# Calculated distance to the site's neighbours, density of states near the Fermi level and change in volume per atom of point defects in crystals that contain silicon

This table summarises the distance to the site's neighbours, density of states near the Fermi level and change in volume per atom of 10 point defects in crystals that contain silicon. Each value comes from an r2SCAN calculation run in the unnamed code.

| crystal | crystal structure | defect | mean distance to neighbours (Å) | DOS within 0.4 eV of the Fermi level (states/eV per atom) | change in volume (%) |
|---|---|---|---|---|---|
| Pt8Si5Ge3 | Pm | Bi-doped, cell of 32 atoms | 2.8659 | 0.3 | 2.885 |
| TiSi | Pnma | Sb-doped, cell of 32 atoms | 2.7784 | 0.5 | 2.813 |
| Pd2PtIrSi4 | Pm | 12.5% Cd | 2.7616 | 0.2 | 1.819 |
| Sc2AlSi2 | P4/mbm | Tl-doped, cell of 30 atoms | 2.7548 | 0.4 | 1.591 |
| PtSi | Pnma | Cd-doped, cell of 32 atoms | 2.7560 | 0.2 | 1.376 |
| LaRu3Si2 | P6/mmm | 25% Ga | 2.5076 | 0.8 | 0.770 |
| Pt2Si | I4/mmm | 12.5% Zn | 2.7198 | 0.3 | 0.699 |
| HfTi3Si8 | C222 | Ge-doped, cell of 36 atoms | 2.7173 | 0.3 | 0.515 |
| Ti3VSi2Ge2 | Pmmm | 12.5% Al, −1.6% biaxial strain in the (001) plane | 2.7345 | 0.6 | 0.347 |
| WSi2 | I4/mmm | Ni-doped, cell of 27 atoms | 2.5914 | 0.2 | -0.553 |

In terms of distance to the site's neighbours, the extremes are Bi-doped Pt8Si5Ge3 (2.8659 Å) and LaRu3Si2 with 25% Ga (2.5076 Å). The distance to the site's neighbours and the change in volume per atom broadly move together: crystals with a larger distance to the site's neighbours mostly show a larger change in volume per atom. For Ti3VSi2Ge2 with 12.5% Al and LaRu3Si2 with 25% Ga the pattern is reversed: Ti3VSi2Ge2 with 12.5% Al has the larger distance to the site's neighbours (2.7345 Å vs 2.5076 Å) but the smaller change in volume per atom (0.347 % vs 0.770 %).